### Defect formation energy and maximum gap near the Fermi level of point defects in crystals that contain yttrium

This table contains calculated values of defect formation energy and maximum gap near the Fermi level for 12 point defects in crystals that contain yttrium. The calculations used PBE and were carried out in the unnamed plane-wave code.

```
crystal      crystal structure                                                    defect  defect formation energy (eV)  max. gap near the Fermi level (eV)
LaYAl2O6                  Imm2                        Y-on-La antisite, cell of 60 atoms                        -0.028                               4.228
YGa2N3                    P3m1                Ga vacancy (site 1 of 2), cell of 23 atoms                         6.418                               0.458
YTaO4                     P2/c                 O vacancy (4-fold site), cell of 23 atoms                         5.852                               2.309
Y2Sc2InN5                 C2/m  N vacancy (next to 2 In, 1 Sc and 3 Y), cell of 29 atoms                         2.168                               0.380
Y2Sc3N5                 I4/mmm                N vacancy (next to 6 Sc), cell of 49 atoms                         2.931                               0.273
YScInN3                   P3m1                       Sc-on-In antisite, cell of 24 atoms                        -4.193                               0.991
YAlGa4N6                    Cm                Ga vacancy (site 2 of 2), cell of 35 atoms                         7.071                               1.292
YAlO3                      R32                          Y interstitial, cell of 41 atoms                         3.163                               2.359
Y2AlGa2InN6                 P1                 N vacancy (site 6 of 6), cell of 35 atoms                         2.559                               1.324
Y2Sc3AlN6                 C2/m                 N vacancy (site 1 of 2), cell of 35 atoms                         2.912                               0.266
YSc4N5                    C2/m        N vacancy (next to 4 Sc and 2 Y), cell of 49 atoms                         2.991                               0.349
Y2Al2GaInN6                 P1                 N vacancy (site 1 of 6), cell of 35 atoms                         3.411                               1.761
```

Defect formation energy and maximum gap near the Fermi level do not follow each other in any evident way here. Averaged over the 3 crystals that contain oxygen, the maximum gap near the Fermi level is 2.965 eV. Averaged over the rest, it is 0.788 eV. The defects carry no charge, and the pure elements serve as the reservoirs for exchanged atoms.